This table holds the maximum shift of a host atom and defect formation energy of 14 fluorine interstitials. All values were computed in VASP at the PBE level.

\begin{tabular}{lrrrr}
\hline
crystal & crystal structure & defect & max. shift of a host atom (Å) & defect formation energy (eV) \\
\hline
CaH2 & Pnma & F interstitial, cell of 25 atoms & 2.8 & -3.1 \\
Al5InAs6 & P-3m1 & F interstitial, cell of 37 atoms & 2.1 & -2.8 \\
AlGaInSb3 & P3m1 & F interstitial, cell of 25 atoms & 1.0 & -2.5 \\
Si & I-43m & F interstitial, cell of 47 atoms & 0.8 & -2.2 \\
Li2Se & Immm & F interstitial, +0.5\% biaxial strain in the (110) plane, cell of 25 atoms & 0.6 & -1.8 \\
AlInO3 & R3c & F interstitial, cell of 41 atoms & 0.3 & 2.2 \\
AlGa2P3 & P3m1 & F interstitial, cell of 25 atoms & 0.2 & -1.7 \\
Al2GaInN4 & P-42m & F interstitial, cell of 33 atoms & 0.2 & 0.7 \\
InAs & zinc blende & F interstitial, cell of 33 atoms & 0.2 & -2.2 \\
AlGa2N3 & P6\_3mc & F interstitial, cell of 37 atoms & 0.2 & 0.6 \\
GaN & wurtzite & F interstitial, cell of 37 atoms & 0.1 & 1.3 \\
GaInP2 & P-4m2 & F interstitial, cell of 33 atoms & 0.1 & -1.1 \\
AlF3 & R-3c & F interstitial, cell of 33 atoms & 0.1 & 6.5 \\
Si3C2 & R-3m & F interstitial, cell of 41 atoms & 0.1 & -0.5 \\
\hline
\end{tabular}

The maximum shift of a host atom and the defect formation energy tend to run against each other. A larger maximum shift of a host atom usually comes with a lower defect formation energy. Compare the F interstitial in AlInO3 and the F interstitial in GaInP2: the maximum shift of a host atom is 0.3 Å for the F interstitial in AlInO3 and 0.1 Å for the F interstitial in GaInP2, while the defect formation energy is 2.2 eV and -1.1 eV. So here the larger maximum shift of a host atom goes with the higher defect formation energy. The defect formation energy is highest for the F interstitial in AlF3 (6.5 eV) and lowest for the F interstitial in CaH2 (-3.1 eV).